# Computed density of states near the Fermi level, formation energy, phonon-limited resistivity at 300 K and electron mean free path at 300 K of selected crystals of space group Fm-3m

For 15 crystals of space group Fm-3m, density of states near the Fermi level, formation energy, phonon-limited resistivity at 300 K and electron mean free path at 300 K were computed at the r2SCAN level using the unnamed code and are summarized in the table.

| crystal | DOS within 0.2 eV of the Fermi level (states/eV per atom) | formation energy (eV/atom) | resistivity from phonons at 300 K (μΩ cm) | electron mean free path at 300 K (nm) |
|---|---|---|---|---|
| Sc6Ga2O | 1.04 | -1.06 | 79 | 2 |
| Sc6In2O | 1.10 | -1.05 | 64 | 3 |
| Sc6Al2O | 1.01 | -0.98 | 63 | 2 |
| Pt7Sn | 1.07 | -0.19 | 29 | 3 |
| Nb3Mo | 1.07 | -0.06 | 12 | 5 |
| LiPt7 | 1.06 | -0.28 | 11 | 6 |
| TiIr7 | 0.58 | -0.41 | 9 | 8 |
| AlIr7 | 0.72 | -0.24 | 9 | 8 |
| InAg6Sn | 0.29 | 0.01 | 8 | 13 |
| Cu7Rh | 0.44 | 0.00 | 6 | 18 |
| Al7Cu | 0.29 | -0.02 | 6 | 15 |
| CuAu7 | 0.29 | 0.00 | 4 | 22 |
| AlCu7 | 0.25 | -0.09 | 3 | 25 |
| Cu7Au | 0.30 | 0.00 | 3 | 31 |
| Cu7Pd | 0.28 | -0.05 | 2 | 44 |

The highest density of states near the Fermi level is found for Sc6In2O, the lowest density of states near the Fermi level for AlCu7. In most cases the density of states near the Fermi level is higher where the phonon-limited resistivity at 300 K is higher. Sc6Ga2O deviates from this trend: its phonon-limited resistivity at 300 K (79 μΩ cm) exceeds that of Pt7Sn (29 μΩ cm), yet its density of states near the Fermi level (1.04 states/eV per atom) is lower than that of Pt7Sn (1.07 states/eV per atom). Along the series Sc6Al2O 1.01 states/eV per atom, Sc6Ga2O 1.04 states/eV per atom, Sc6In2O 1.10 states/eV per atom, the density of states near the Fermi level increases at each step down the group. For the subset of 6 crystals that contain copper, the mean density of states near the Fermi level is 0.31 states/eV per atom. For the remaining crystals it is 0.88 states/eV per atom.